### Work function and density of states near the Fermi level of selected films with (100) faces

Calculation setup: rev-vdW-DF2, code VASP 6.6.1. The table gives work function and density of states near the Fermi level for 8 films with (100) faces. Geometries come from an earlier relaxation with PBE.

| crystal | crystal structure | film | work function (eV) | DOS within 0.2 eV of the Fermi level (states/eV per atom) |
|---|---|---|---|---|
| Y2BiO2(100) | I4/mmm | 9.7 Å | 3.24 | 0.203 |
| TiSi(100) | Pnma | 16.3 Å | 3.25 | 0.538 |
| Zn2Al5(100) | C2/m | 9.4 Å | 4.18 | 0.437 |
| WMo(100) | Cmmm | 6.4 Å | 4.29 | 1.285 |
| TaNiSi2(100) | Pmn2_1 | 4.1 Å | 4.58 | 0.601 |
| Pd2SiGe(100) | Pmn2_1 | 6.9 Å | 4.70 | 0.380 |
| NiPdGe(100) | P4/nmm | 9.1 Å | 4.89 | 0.381 |
| WP2(100) | C2/m | 7.4 Å | 4.94 | 0.557 |

Sorted by density of states near the Fermi level, the work function values are scattered without a clear pattern. The work function of WP2(100) is the largest in the set (4.94 eV), and that of Y2BiO2(100) is the smallest (3.24 eV).